# Values of density and lattice parameter a in a set of crystals of space group P31m that contain arsenic

All entries in the table come from GFN1-xTB calculations in tblite 0.8.0 and give the density and lattice parameter a of 12 crystals of space group P31m that contain arsenic.

```
crystal        density (g/cm³)  a (Å)
Al6AsP5                  2.528  6.792
Al5GaAs3P3               3.336  6.816
Al6SbAs3P2               3.599  6.830
Al5GaAs6                 4.108  6.840
B6AsN5                   4.112  4.688
Al3Ga2BAs6               4.560  6.708
Ga5InAs3P3               4.619  6.979
AlGa2In3As3P3            4.763  7.012
AlGa5As6                 4.835  7.001
Ga5SbAs6                 5.104  7.244
Ga5InAs6                 5.236  7.050
In6SbAs3P2               5.359  7.429
```

In most cases, the higher the density, the larger the lattice parameter a. Exceptions exist. One is B6AsN5, whose density of 4.112 g/cm³ is higher than the 3.336 g/cm³ of Al5GaAs3P3, while its lattice parameter a of 4.688 Å is smaller than the 6.816 Å of Al5GaAs3P3. Al5GaAs6 and B6AsN5 nearly match in density (4.108 g/cm³, 4.112 g/cm³) but not in lattice parameter a (6.840 Å, 4.688 Å).